## Computed elastic constant C44 and minimum optical phonon frequency for crystals of space group I4mm

We calculated the elastic constant C44 and minimum optical phonon frequency of 12 crystals of space group I4mm with PET-OMat-S, running the calculations in UPET. The table gathers the results.

```
crystal,C44 (GPa),min. optical phonon at Γ (cm⁻¹)
FeCoPt,82,115.37
Al3IrW,110,105.10
AlWMo,83,161.13
MnFeNi,101,159.58
Al6CuIrMo,47,81.08
BaZn3Ga,21,54.58
InFeMo,73,115.27
NbNiWSi6,44,72.24
Fe2Co2Pt3,97,57.00
Ti2CrC2N,132,164.67
YInAg,29,95.76
LaNiPtSi2,67,100.62
```

- Sort the rows by minimum optical phonon frequency and the elastic constant C44 mostly climbs along with it, so a higher minimum optical phonon frequency usually means a higher elastic constant C44.
- Not every pair follows this rule. LaNiPtSi2 has a higher minimum optical phonon frequency than Fe2Co2Pt3 (100.62 cm⁻¹ against 57.00 cm⁻¹), yet its elastic constant C44 is lower: 67 GPa against 97 GPa.
- The highest minimum optical phonon frequency belongs to Ti2CrC2N (164.67 cm⁻¹), the lowest to BaZn3Ga (54.58 cm⁻¹).